For 11 crystals that contain tantalum, the table gives the bulk modulus and elastic constant C11. The values come from calculations with SevenNet-l3i5+D3(BJ), carried out in SevenNet.

| crystal | structure | bulk modulus (GPa) | C11 (GPa) |
|---|---|---|---|
| KNaTa2O6 | P4/mmm | 194.1 | 433.82 |
| RbNaTa2O6 | P4/mmm | 192.0 | 420.86 |
| ScTaO4 | I-4m2 | 177.6 | 379.22 |
| Li2TaNbO6 | R-3 | 142.0 | 246.61 |
| Ba5Ta2Nb2O15 | P-3m1 | 117.7 | 221.38 |
| LiTaO3 | R3c | 128.1 | 217.35 |
| LiTaNbAgO6 | R3 | 85.1 | 201.18 |
| KLiTaNbO6 | R3 | 73.0 | 197.95 |
| LaTaPb2O6 | R-3 | 101.0 | 157.67 |
| Sr3TaAl3Si2O14 | P321 | 103.5 | 154.97 |
| Sr3TaGa3Si2O14 | P321 | 100.1 | 146.71 |

The elastic constant C11 broadly follows the bulk modulus. Compare Sr3TaAl3Si2O14 with LiTaNbAgO6. The bulk modulus is 103.5 GPa for Sr3TaAl3Si2O14 and 85.1 GPa for LiTaNbAgO6. The elastic constant C11, however, is 154.97 GPa for Sr3TaAl3Si2O14 and 201.18 GPa for LiTaNbAgO6, so it is lower for Sr3TaAl3Si2O14.